**Data: band gaps of crystals that contain potassium**

Calculated band gaps of 17 crystals that contain potassium are given below. Method: PBE. Program: GPAW 26.7.0. All crystal structures come from a prior relaxation with PBEsol. Mean atomic mass is fixed by the formula and is not a calculated quantity.

| crystal | mean atomic mass (u) | band gap (eV) |
|---|---|---|
| K2TiF6 (P-3m1) | 26.7 | 5.03 |
| K3ZnCl5 (I4/mcm) | 40.0 | 4.33 |
| KScZr2O6 (Pmm2) | 36.2 | 3.68 |
| K3NaCr2O8 (P-3m1) | 26.6 | 2.97 |
| KYS2 (R-3m) | 48.0 | 2.30 |
| KYTi2O6 (Amm2) | 32.0 | 2.22 |
| K2GaAgF6 (Fm-3m) | 37.0 | 2.12 |
| KScTi2O6 (I-42m) | 27.6 | 2.10 |
| KHf2SbO6 (I-42m) | 61.4 | 1.91 |
| K3TaNb2O9 (Cmmm) | 41.9 | 1.74 |
| K2PdBr4 (P4/mmm) | 72.0 | 1.11 |
| K2PdAs2 (Cmcm) | 66.9 | 0.60 |
| K4NiPdAs4 (C2/m) | 62.1 | 0.28 |
| KInP2Te7 (C2) | 100.8 | 0.00 |
| KVAs (P4/nmm) | 55.0 | 0.00 |
| KAuCl2 (Amm2) | 76.7 | 0.00 |
| KCu4O3 (P4/mmm) | 42.7 | 0.00 |

Crystals with a larger band gap mostly have a lower mean atomic mass. K2PdBr4 and KCu4O3 depart from this. The band gap of K2PdBr4 is larger (1.11 eV against 0.00 eV), but its mean atomic mass is higher (72.0 u against 42.7 u). The mean band gap is 0.29 eV among the 3 crystals that contain arsenic and 2.11 eV among the others.

As is usual for PBE, the band gaps here are likely smaller than measured ones.